### Table of band gaps for crystals of four elements

The calculations used LDA as implemented in GPAW with local orbitals. They were carried out for 8 crystals of four elements. The table gives the resulting band gaps. The geometries come from a prior relaxation with HSE06. The mean atomic mass depends only on the formula. It is not an output of the calculations.

| crystal | structure | band gap (eV) | mean atomic mass (u) |
|---|---|---|---|
| InCdSbSe | R3m | 0.0 | 107.0 |
| GaCdSbSe | R3m | 0.0 | 95.7 |
| AlCdSbSe | R3m | 0.3 | 85.0 |
| ZnSiSbAs | Pc | 0.4 | 72.5 |
| ZnSiSbAs | C2 | 0.2 | 72.5 |
| ZnSiSbAs | I2_12_12_1 | 0.3 | 72.5 |
| Li8SnPbO8 | Amm2 | 2.0 | 28.3 |
| Li8ZrSnO8 | Amm2 | 3.3 | 21.9 |

Taken together, the 3 crystals that contain selenium average 0.1 eV in band gap. The remaining crystals average 1.2 eV. The mean atomic mass and the band gap tend to move in opposite directions. This holds for most entries. AlCdSbSe and ZnSiSbAs (C2) go against this tendency. AlCdSbSe has the higher mean atomic mass, 85.0 u against 72.5 u. Yet its band gap is larger, 0.3 eV against 0.2 eV. Not every crystal listed has necessarily been made. Some exist only on paper. Calculations of this kind cannot decide the question.